# Comparing distance to the site's neighbours and change in volume per atom in point defects in crystals that contain oxygen

The table below collects the distance to the site's neighbours and change in volume per atom for 16 point defects in crystals that contain oxygen, computed with PET-OMat-S in UPET.

| crystal | crystal structure | defect | mean distance to neighbours (Å) | change in volume (%) |
|---|---|---|---|---|
| BaSrTi2O6 | Amm2 | 16.7% P | 2.56 | 20.1 |
| ScGaO3 | R3c | 16.7% N | 2.16 | 3.1 |
| TaVO5 | P2_1/m | 5% N | 1.63 | 0.1 |
| HfTi3O8 | P2/m | Ta-doped, cell of 24 atoms | 2.01 | 1.8 |
| YTaO4 | P2/c | W-doped, cell of 24 atoms | 2.03 | 0.2 |
| Li3MnO2F2 | Cmmm | Cd-doped, cell of 32 atoms | 2.14 | 3.8 |
| ScBO3 | R-3c | Ni-doped, cell of 40 atoms | 1.80 | 2.6 |
| Al2GaInO6 | R3 | Ti-doped, cell of 40 atoms | 2.06 | -1.4 |
| Y2Si2O7 | C2/m | V-doped, cell of 33 atoms | 1.82 | 2.0 |
| LaTaO4 | Cmc2_1 | 6.25% P | 2.47 | 3.4 |
| ZnCdO2 | P3m1 | 5.56% N | 2.05 | 0.1 |
| SrTiO3 | I4/mcm | Ni-doped, cell of 40 atoms | 2.00 | -0.1 |
| ZrHfSi2O8 | I-4m2 | 25% Fe | 1.81 | 3.0 |
| LiTaO3 | R3c | Ge-doped, cell of 40 atoms | 2.31 | 3.3 |
| LiAuO | I4/mmm | 25% Pb | 2.53 | 16.1 |
| KIO3 | P1 | 25% Si | 1.59 | -1.2 |

On the whole, distance to the site's neighbours and change in volume per atom go up together, in the sense that crystals whose distance to the site's neighbours is larger mostly have a larger change in volume per atom. Not every pair fits. With 2.06 Å, Ti-doped Al2GaInO6 has a larger distance to the site's neighbours than Ni-doped ScBO3 (1.80 Å), and still its change in volume per atom of -1.4 % is smaller than that of Ni-doped ScBO3, 2.6 %. If we take just the 3 crystals that contain lithium, their distance to the site's neighbours averages 2.33 Å, against 2.00 Å for the other crystals. If we look down the distance to the site's neighbours column, BaSrTi2O6 with 16.7% P has the largest distance to the site's neighbours, 2.56 Å, while KIO3 with 25% Si has the smallest distance to the site's neighbours, 1.59 Å.